This table covers 8 crystals that contain scandium. It gives their minimum direct gaps, calculated with G0W0@PBEsol. The program was VASP. The geometries come from an earlier relaxation with PBEsol. The mean atomic mass is taken directly from the formula.

| crystal | minimum direct gap (eV) | mean atomic mass (u) |
|---|---|---|
| ScAl3O6 (R3) | 7.917 | 22.2 |
| ScBO3 (R-3c) | 7.066 | 20.8 |
| LiScO2 (I4_1/amd) | 6.288 | 21.0 |
| Ba2ScNbO6 (Fm-3m) | 4.280 | 50.9 |
| LiScS2 (R-3m) | 4.175 | 29.0 |
| Sc2BiBrO4 (P4/mmm) | 3.876 | 55.3 |
| ScGaO3 (R3m) | 3.456 | 32.5 |
| ScAl2InN4 (P3m1) | 2.791 | 33.7 |

The mean atomic mass and the minimum direct gap tend to move in opposite directions. A higher mean atomic mass usually comes with a smaller minimum direct gap. Compare Ba2ScNbO6 and ScGaO3. The mean atomic mass of Ba2ScNbO6 is higher: 50.9 u against 32.5 u. But its minimum direct gap is larger: 4.280 eV against 3.456 eV. The largest minimum direct gap belongs to ScAl3O6, at 7.917 eV. The smallest minimum direct gap belongs to ScAl2InN4, at 2.791 eV.